The minimum direct gap, ionisation energy and electron affinity of 13 films that contain gallium were computed with r2SCAN+rVV10. VASP was used for all runs, and the table shows the results. The structures used here were relaxed with PBEsol before these calculations were made.

| crystal | crystal structure | film | minimum direct gap (eV) | ionisation energy (eV) | electron affinity (eV) |
|---|---|---|---|---|---|
| GaBiO3(11-20) | R3c | 11.0 Å | 2.752 | 6.73 | 3.982 |
| Li2AlGaO4(010) | C2/m | 7.1 Å | 3.179 | 6.10 | 2.924 |
| ScGaO3(10-10) | P6_3/mmc | 5.7 Å | 2.405 | 6.01 | 4.171 |
| GaAlN2(11-20) | R3m | 9.4 Å | 2.581 | 5.95 | 3.494 |
| GaAgSeS(010) | Cc | 8.2 Å | 1.913 | 5.93 | 4.090 |
| GaN(10-10) | wurtzite | 11.0 Å | 1.914 | 5.90 | 3.982 |
| Al3Ga2AsP4(11-20) | R3m | 5.8 Å | 0.626 | 5.72 | 5.109 |
| AlGaInP3(010) | Imm2 | 7.9 Å | 1.872 | 5.63 | 4.184 |
| GaInSe2(100) | Pmn2_1 | 6.0 Å | 0.791 | 5.62 | 4.906 |
| AlGaInN3(010) | Cm | 14.7 Å | 1.597 | 5.43 | 3.831 |
| AlGaInAs3(11-20) | P3m1 | 10.3 Å | 1.430 | 5.30 | 4.235 |
| Ga2AsN(11-20) | P3m1 | 5.4 Å | 1.196 | 5.27 | 4.473 |
| GaBi(110) | zinc blende | 9.0 Å | 0.367 | 4.19 | 3.958 |

Crystals with a higher ionisation energy mostly have a larger minimum direct gap as well. Al3Ga2AsP4(11-20) and AlGaInN3(010) go against this. Al3Ga2AsP4(11-20) has a higher ionisation energy (5.72 eV against 5.43 eV), yet its minimum direct gap is smaller (0.626 eV against 1.597 eV). The highest ionisation energy belongs to GaBiO3(11-20), at 6.73 eV. The lowest belongs to GaBi(110), at 4.19 eV.